Using VASP 6.6.1 with r2SCAN, we computed the effective electron mass, formation energy, mean nearest-neighbour distance and effective hole mass of 6 crystals of three elements. The results are listed in the table.

```
crystal,structure,electron mass (mₑ),formation energy (eV/atom),mean nearest-neighbour distance (Å),hole mass (mₑ)
CsCaI3,Cmcm,0.657,-1.99,3.3000,1.026
Ca2MgO3,P-3m1,0.686,-3.09,2.2866,0.935
Ga3TlS4,I422,0.346,-0.64,2.4891,0.617
Zr2Pb3O7,I4/mmm,0.429,-2.42,2.1988,0.568
ZnP2C,I-42d,0.605,0.42,1.8118,0.379
Ga6SbAs5,P31m,0.055,-0.40,2.4692,0.118
```

The highest formation energy in the table was found for ZnP2C, at 0.42 eV/atom, while the lowest formation energy was that of Ca2MgO3, at -3.09 eV/atom. I found that a higher formation energy usually went together with a smaller effective hole mass. This did not hold for CsCaI3 and Ca2MgO3. The formation energy of CsCaI3 was higher, -1.99 eV/atom against -3.09 eV/atom, yet its effective hole mass was larger, 1.026 mₑ against 0.935 mₑ.